Listed are 9 films that contain palladium with their work function and maximum atomic spin moment, all computed at the r2SCAN level in VASP. All calculations use structures relaxed earlier with PBEsol.

| crystal | crystal structure | film | work function (eV) | max. spin moment of an atom (μB) |
|---|---|---|---|---|
| FePd3(111) | Cu3Au type | 6.6 Å | 4.93 | 3.507 |
| FeNi2Pd2Pt(100) | C2 | 4.3 Å | 5.01 | 3.372 |
| FeNi4Pd2(100) | C2/m | 8.5 Å | 4.59 | 3.219 |
| CoPd(100) | Pmmn | 7.9 Å | 4.41 | 2.222 |
| Co3Pd(100) | Imm2 | 5.1 Å | 4.44 | 2.115 |
| CoPdGe(100) | P4/nmm | 3.6 Å | 4.72 | 1.753 |
| Ni2PdPt(001) | – | 9 Å, Pt at the surface | 5.29 | 0.995 |
| Ni2Pd(100) | Immm | 6.5 Å | 4.38 | 0.981 |
| NiPd(001) | C2/m | 4.3 Å | 5.01 | 0.913 |

Ni2PdPt(001) has the largest work function in the table (5.29 eV), Ni2Pd(100) the smallest work function (4.38 eV). The work function and the maximum atomic spin moment show no clear relation in this table.